Here are the calculated electron affinity, surface energy, mean nearest-neighbour distance and band gap for 7 films that contain tantalum, obtained with PBE in VASP 6.6.1.

```
crystal         crystal structure    film  electron affinity (eV)  surface energy (J/m²)  mean nearest-neighbour distance (Å)  band gap (eV)
NaTaO3(100)                  Cmcm  10.8 Å                    3.54                    0.3                                 1.98            3.5
Ta2O5(110)                   Cmmm   7.4 Å                    3.91                    0.5                                 1.89            2.8
LaTi2TaO8(100)              I-4m2   3.5 Å                    4.06                    0.6                                 1.86            2.8
LaTaO4(010)                Cmc2_1   7.5 Å                    3.06                    0.6                                 2.03            3.3
TaNO(001)                  P2_1/c  10.3 Å                    5.06                    1.6                                 1.98            1.9
Ta3N5(001)                   Cmcm   5.2 Å                    4.44                    1.8                                 1.94            0.8
TaSiC2(11-20)                 R3m   6.4 Å                    4.06                    1.8                                 1.89            0.2
```

In most cases, the crystal with the larger band gap has the smaller electron affinity. An exception is TaNO(001): its band gap is larger than that of TaSiC2(11-20) (1.9 eV against 0.2 eV), yet its electron affinity is larger (5.06 eV against 4.06 eV). The electron affinity ranges from 3.06 eV for LaTaO4(010) to 5.06 eV for TaNO(001).